Using WC in SIESTA, we calculate the degree of spin polarisation near the Fermi level and net spin moment per atom for each of 7 crystals that contain germanium. The table shows the values. A relaxation with PBEsol provides the crystal structures for these calculations.

```
crystal             degree of spin polarisation (%)  net moment per atom (μB)
Ru6GeSn (R-3m)                                  1.0                      0.31
MnCoGe (P6_3/mmc)                               9.1                      0.96
MnRh2Ge (Heusler)                              12.6                      1.17
MnZnGe (P4/nmm)                                22.5                      0.64
CrCoGe (P6_3/mmc)                              24.0                      0.74
MnRhGe (P-62m)                                 45.3                      1.30
Mn3Ge (Cu3Au type)                             59.2                      1.27
```

Of all entries, Mn3Ge shows the highest degree of spin polarisation near the Fermi level (59.2 %) and Ru6GeSn the lowest degree of spin polarisation near the Fermi level (1.0 %). Crystals with a larger net spin moment per atom mostly have a higher degree of spin polarisation near the Fermi level as well. MnCoGe and MnZnGe go against this tendency: MnCoGe has the larger net spin moment per atom (0.96 μB against 0.64 μB), yet its degree of spin polarisation near the Fermi level is lower, 9.1 % against 22.5 %.